Crystals that contain phosphorus: calculated density, Poisson's ratio and elastic constant C44

The table below gives the density, Poisson's ratio and elastic constant C44 for 7 crystals that contain phosphorus, all of them calculated with LDA in Quantum ESPRESSO.

| crystal | structure | density (g/cm³) | Poisson's ratio | C44 (GPa) |
|---|---|---|---|---|
| Ca2PI | R-3m | 3.6 | 0.240 | 25.13 |
| LaP | rock salt | 5.4 | 0.257 | 32.54 |
| AlGa2SbP2 | P3m1 | 4.4 | 0.267 | 36.86 |
| Al2AsP | I-42d | 3.1 | 0.273 | 57.70 |
| Al4AsP3 | P3m1 | 2.8 | 0.281 | 35.57 |
| In2AsP | I-42d | 5.4 | 0.298 | 41.15 |
| InP | wurtzite | 4.9 | 0.298 | 27.54 |

Across this set, the Poisson's ratio does not follow the density in any clear way. Splitting the table, the 3 crystals that contain aluminium average 3.4 g/cm³ in density, while the others average 4.8 g/cm³.